Using GPAW with PBE, I obtained the Young's modulus, Poisson's ratio, density of states near the Fermi level and bulk modulus of 6 crystals that contain zirconium, listed in the table below.

\begin{tabular}{lrrrrr}
\hline
crystal & structure & Young's modulus (GPa) & Poisson's ratio & DOS within 0.2 eV of the Fermi level (states/eV per atom) & bulk modulus (GPa) \\
\hline
ZrCu2Ag & Heusler & 98.1 & 0.3669 & 0.8 & 122.78 \\
ZrCu2Au & Heusler & 112.0 & 0.3681 & 0.6 & 141.53 \\
ZrCrN2 & P4/mmm & 367.3 & 0.2320 & 0.4 & 228.46 \\
ZrTaB2 & R-3m & 304.7 & 0.2498 & 0.4 & 203.00 \\
ZrCu2Hg & Heusler & 128.0 & 0.3253 & 0.3 & 122.10 \\
ZrN & rock salt & 378.9 & 0.2449 & 0.3 & 252.49 \\
\hline
\end{tabular}

As a rule, though with some exceptions, I find a lower density of states near the Fermi level for crystals whose Young's modulus is higher. For ZrCrN2 and ZrCu2Hg, the trend is reversed: ZrCrN2 has the higher Young's modulus of the two (367.3 GPa and 128.0 GPa), but the density of states near the Fermi level of ZrCrN2 (0.4 states/eV per atom) is higher than that of ZrCu2Hg (0.3 states/eV per atom).